**Crystals that contain cobalt, with computed mean nearest-neighbour distance, formation energy and net spin moment per atom**

The table below lists the mean nearest-neighbour distance, formation energy and net spin moment per atom of 6 crystals that contain cobalt, as calculated with HSE06 in the unnamed plane-wave code.

```
crystal,mean nearest-neighbour distance (Å),formation energy (eV/atom),net moment per atom (μB)
Co2NiPt5 (I4/mmm),2.71,-0.43,0.890
Hf3VCo4 (Im-3m),2.72,-0.49,0.675
V2Co4Si3Ge (Amm2),2.31,-0.18,0.605
Co2As2O7 (C2/m),1.75,-1.41,0.545
CoPd8 (I4/mmm),2.72,-0.21,0.590
FeCoRuGe (F-43m),2.54,-0.41,1.250
```

When the net spin moment per atom is compared with the formation energy, no consistent pattern is found for these crystals.